Debye temperature, Poisson's ratio and bulk modulus calculated for crystals of three elements

We calculated the Debye temperature, Poisson's ratio and bulk modulus of 11 crystals of three elements with PET-OMat-S, using UPET 0.3.1, and collect the results in the table below.

| crystal | structure | elastic Debye temperature (K) | Poisson's ratio | bulk modulus (GPa) |
|---|---|---|---|---|
| TiVN2 | P4/mmm | 826 | 0.266 | 281.64 |
| CrCoO3 | R3c | 713 | 0.251 | 194.32 |
| CoNi3B2 | Fmm2 | 571 | 0.326 | 256.83 |
| Ga8P3N5 | P3m1 | 478 | 0.257 | 109.51 |
| Si3GeO8 | C2 | 471 | -0.120 | 16.22 |
| Fe3Co3Ni2 | P2/m | 408 | 0.332 | 169.00 |
| ScNbGa2 | P4/mmm | 383 | 0.290 | 120.83 |
| Al2CdS4 | spinel | 356 | 0.337 | 79.76 |
| PdPt3Si4 | Pm | 261 | 0.388 | 167.01 |
| CoAg2Au | Pmm2 | 207 | 0.380 | 112.42 |
| InCuSn2 | P-3m1 | 154 | 0.365 | 42.30 |

A higher Poisson's ratio is, for most of the crystals, accompanied by a lower Debye temperature. This trend is not without exceptions. TiVN2 has a higher Poisson's ratio than Si3GeO8 (0.266 against -0.120), yet its Debye temperature is higher (826 K against 471 K).